For 7 crystals of space group I-42d, we calculated the minimum direct gap and onset of strong absorption with PBEsol in GPAW 26.7.0, and the results are collected below.

```
crystal	minimum direct gap (eV)	onset of absorption above 10 per μm (eV)
GaCuSe2	0.147	1.49
CdGeP2	0.802	1.74
ZnSnP2	0.811	1.81
ScCuS2	1.335	1.93
BeGeP2	1.109	2.52
MgSiP2	1.145	2.63
AlAgSe2	1.064	2.63
```

A higher onset of strong absorption tends to go with a larger minimum direct gap, although not in every case. One exception is AlAgSe2 against ScCuS2: AlAgSe2 has the higher onset of strong absorption (2.63 eV against 1.93 eV), yet its minimum direct gap is smaller, at 1.064 eV compared with 1.335 eV.